VASP was used to calculate distance to the site's neighbours and change in volume per atom at the r2SCAN+rVV10 level for 6 point defects in crystals that contain tungsten, and the table reports the values obtained.

<table>
<tr><th>crystal</th><th>crystal structure</th><th>defect</th><th>mean distance to neighbours (Å)</th><th>change in volume (%)</th></tr>
<tr><td>K2ZrWO6</td><td>P4/mmm</td><td>Sb-doped, cell of 40 atoms</td><td>1.99</td><td>-2.090</td></tr>
<tr><td>WTe2</td><td>P6_3/mmc</td><td>Cl-doped, cell of 24 atoms</td><td>2.50</td><td>-1.325</td></tr>
<tr><td>NbW2Mo</td><td>P2/m</td><td>25% Hf, +1% biaxial strain in the (001) plane</td><td>2.79</td><td>0.314</td></tr>
<tr><td>WSe2</td><td>P6_3/mmc</td><td>25% Pt</td><td>2.54</td><td>1.645</td></tr>
<tr><td>WB2</td><td>P6_3/mmc</td><td>12.5% O</td><td>1.95</td><td>5.044</td></tr>
<tr><td>WB</td><td>I4_1/amd</td><td>25% P</td><td>2.44</td><td>12.555</td></tr>
</table>

The largest value of change in volume per atom is found for WB with 25% P, the smallest for Sb-doped K2ZrWO6. The two values are 12.555 % and -2.090 %. Distance to the site's neighbours and change in volume per atom do not follow each other in any evident way here.